For 12 crystals that contain tin, the density and mean nearest-neighbour distance were calculated with PBE+D3(BJ) using VASP. The results are collected in the following table.

```
crystal     structure  density (g/cm³)  mean nearest-neighbour distance (Å)
CsRbSn2Br6     P4/mmm             4.01                                 3.13
MoSnTe4        P2_1/m             7.49                                 2.83
Pt2SnTe6        P-3m1             9.04                                 2.81
Hf2SnSe6        P-3m1             7.07                                 2.69
HfSnSe3S           Pm             6.37                                 2.62
HfSn3SeS7          Pm             5.09                                 2.57
MoSnSe2S2        P3m1             5.83                                 2.55
W3SnSe5S3        P3m1             8.02                                 2.52
SnSO            P-4m2             4.92                                 2.21
Hf3SnO8         P-3m1             7.81                                 2.10
CdSnN2            R3m             6.72                                 2.10
ZnSnO2         P4/nmm             6.05                                 2.08
```

Sorting the crystals by density does not bring out any consistent trend in the mean nearest-neighbour distance. The highest density in the table belongs to Pt2SnTe6 (9.04 g/cm³), the lowest to CsRbSn2Br6 (4.01 g/cm³). It should be borne in mind that these calculations do not show whether every crystal listed can be made. Some are known only as hypothetical structures.